**Survey of minimum direct gaps in crystals with the cubic perovskite structure**

This table brings together the minimum direct gaps of 12 crystals with the cubic perovskite structure. The numbers come from calculations with r2SCAN in VASP. Structural relaxation was done in a separate step with PBE, ahead of these calculations. One column, the mean atomic mass, is simply worked out from the formula rather than calculated.

\begin{tabular}{lrr}
\hline
crystal & minimum direct gap (eV) & mean atomic mass (u) \\
\hline
SrHfO3 & 4.65 & 62.82 \\
SrZrO3 & 4.18 & 45.37 \\
LaGaO3 & 4.09 & 51.33 \\
BaZrO3 & 3.90 & 55.31 \\
CsPbF3 & 3.38 & 79.42 \\
LaScO3 & 3.26 & 46.37 \\
PbZrO3 & 2.85 & 69.28 \\
KNbO3 & 2.57 & 36.00 \\
SrTiO3 & 2.57 & 36.70 \\
BaTiO3 & 2.23 & 46.64 \\
CsPbBr3 & 2.18 & 115.96 \\
BaSnO3 & 1.51 & 60.81 \\
\hline
\end{tabular}

Across this set, knowing the mean atomic mass of a crystal says little about its minimum direct gap. A clean group trend shows up in SrTiO3 2.57 eV, SrZrO3 4.18 eV, SrHfO3 4.65 eV. As one element moves down its group, the minimum direct gap goes up each time. The mean minimum direct gap is 3.80 eV among the 3 crystals that contain strontium and 2.89 eV among the rest. SrHfO3 stands out with the largest minimum direct gap in the table (4.65 eV), and BaSnO3 has the smallest minimum direct gap (1.51 eV).